### A table of reflectance at 589 nm and formation energy for crystals that contain gallium

The table below collects the reflectance at 589 nm and formation energy of 10 crystals that contain gallium, all of them calculated with HSE06 in VASP.

```
crystal        structure  reflectance at 589 nm (%)  formation energy (eV/atom)
La2AlGaO6            R-3                       11.2                      -3.170
Mg4GaInAg2S8        Amm2                       14.2                      -1.068
GaInS3                Cc                       16.4                      -0.701
Ga2S3                 Cc                       16.6                      -0.772
Ga3InS6               P1                       16.8                      -0.736
Al3GaTe2Se2S2         P1                       18.0                      -0.864
Ga2TeS2           I4_1md                       19.0                      -0.676
AlGa2Ag3S6          P31c                       23.2                      -0.580
AlGaCu2Se4           I-4                       23.3                      -0.733
AlGaAu2Se4           I-4                       24.8                      -0.519
```

A tendency can be seen between the two properties, in that a higher reflectance at 589 nm usually comes with a higher formation energy. A departure from this tendency is seen for Al3GaTe2Se2S2 and GaInS3. Of the two, Al3GaTe2Se2S2 has the higher reflectance at 589 nm, 18.0 % compared with 16.4 %, whereas its formation energy, -0.864 eV/atom, is lower than the -0.701 eV/atom of GaInS3. Of the crystals listed, AlGaAu2Se4 has the highest reflectance at 589 nm, 24.8 %, and La2AlGaO6 the lowest, at 11.2 %.